For 10 films with (111) faces we calculated the surface energy, ionisation energy, mean nearest-neighbour distance and band gap with r2SCAN in VASP 6.6.1, and the table collects the results.

\begin{tabular}{lrrrrrr}
\hline
crystal & crystal structure & film & surface energy (J/m²) & ionisation energy (eV) & mean nearest-neighbour distance (Å) & band gap (eV) \\
\hline
CdF2(111) & fluorite & 6.2 Å & 0.475 & 8.6 & 2.341 & 3.98 \\
BaCl2(111) & fluorite & 17.1 Å & 0.216 & 7.4 & 3.163 & 6.09 \\
K2PtBr6(111) & Fm-3m & 11.5 Å & 0.083 & 6.5 & 2.713 & 1.56 \\
Cs2SeBr6(111) & Fm-3m & 6.2 Å & 0.087 & 6.5 & 2.848 & 2.46 \\
Rb2TeCl6(111) & Fm-3m & 12.2 Å & 0.076 & 6.3 & 2.762 & 2.87 \\
Rb2PtI6(111) & Fm-3m & 12.9 Å & 0.073 & 5.7 & 2.959 & 0.87 \\
Ag2O(111) & Pn-3m & 10.9 Å & 0.654 & 5.1 & 2.059 & 0.57 \\
Mg3P2(111) & Pn-3m & 13.8 Å & 0.480 & 4.3 & 2.543 & 1.68 \\
Mg2Ge(111) & antifluorite & 7.3 Å & 0.664 & 3.4 & 2.714 & 1.02 \\
Mg2Si(111) & antifluorite & 14.6 Å & 0.676 & 3.4 & 2.712 & 0.71 \\
\hline
\end{tabular}

If we split the table, the 3 crystals that contain magnesium average 3.7 eV in ionisation energy, and the others average 6.6 eV. As a rough pattern, crystals with a larger band gap also tend to have a higher ionisation energy, though not every pair follows it. One pair that breaks the pattern is Mg2Ge(111) and Ag2O(111). The band gap of Mg2Ge(111) is 1.02 eV and that of Ag2O(111) is 0.57 eV, yet the ionisation energy of Mg2Ge(111), 3.4 eV, is lower than the 5.1 eV of Ag2O(111).